The table lists the band gap, effective hole mass and effective electron mass of 11 crystals that contain zinc, calculated with PBE in CP2K. Structures: relaxed with PBEsol before these calculations.

| crystal | band gap (eV) | hole mass (mₑ) | electron mass (mₑ) |
|---|---|---|---|
| ZnCdTeSe (P3m1) | 0.8 | 0.195 | 0.1 |
| MgZn7Se8 (Pm) | 1.4 | 0.290 | 0.1 |
| MgZn5Se6 (R3) | 1.5 | 0.303 | 0.1 |
| Zn3CdS4 (P3m1) | 1.6 | 0.489 | 0.2 |
| MgZn7O8 (Pm) | 1.0 | 0.552 | 0.2 |
| Mg2Zn5O7 (Cm) | 1.3 | 0.622 | 0.2 |
| Rb2MgZnH6 (Fm-3m) | 0.3 | 0.464 | 0.3 |
| MgZnH2F2 (Cmmm) | 1.1 | 0.757 | 0.4 |
| La2ZnSiO6 (P4/mmm) | 0.6 | 0.689 | 0.5 |
| SrZnH2F2 (Cmmm) | 0.7 | 0.416 | 0.7 |
| Zn5SnS6 (P3m1) | 0.3 | 0.555 | 0.8 |

Where the effective electron mass is larger, the band gap tends to be smaller. The trend fails for Zn3CdS4 against ZnCdTeSe. With the larger effective electron mass (0.2 mₑ against 0.1 mₑ), Zn3CdS4 has the larger band gap (1.6 eV against 0.8 eV).